Table of formation energy, density and volume per atom for crystals of space group R-3m that contain tellurium

Calculations with PBE+D3(BJ) in VASP gave the formation energy, density and volume per atom of 8 crystals of space group R-3m that contain tellurium. The table shows the results. The column for mean atomic mass does not come from the calculations. It is taken from the formula.

| crystal | formation energy (eV/atom) | density (g/cm³) | volume per atom (Å³) | mean atomic mass (u) |
|---|---|---|---|---|
| Bi8Te9 | -0.206 | 8.2 | 33.718 | 165.9 |
| In2Bi2Te3 | -0.198 | 7.8 | 31.247 | 147.2 |
| BiSbTe3 | -0.176 | 7.3 | 32.519 | 142.7 |
| Ga2Bi2Te3 | -0.144 | 8.0 | 28.026 | 134.3 |
| SnTe | -0.248 | 6.3 | 32.206 | 123.2 |
| Al2Bi2Te3 | -0.226 | 7.1 | 28.381 | 122.1 |
| Sc2Sb2Te3 | -0.201 | 6.1 | 28.034 | 102.3 |
| Ga2Te2Se | -0.234 | 6.5 | 24.251 | 94.7 |

There is a trend between the mean atomic mass and the volume per atom. Crystals with a higher mean atomic mass mostly show a larger volume per atom. Ga2Bi2Te3 and Al2Bi2Te3 go against this trend. Ga2Bi2Te3 has the higher mean atomic mass of the two, 134.3 u against 122.1 u. Yet its volume per atom is smaller: 28.026 Å³ against 28.381 Å³. Along Al2Bi2Te3 28.381 Å³, Ga2Bi2Te3 28.026 Å³, In2Bi2Te3 31.247 Å³, only one element is replaced, each time by the next one down its group. The volume per atom changes direction along the way. The smallest volume per atom belongs to Ga2Te2Se (24.251 Å³). The largest belongs to Bi8Te9 (33.718 Å³).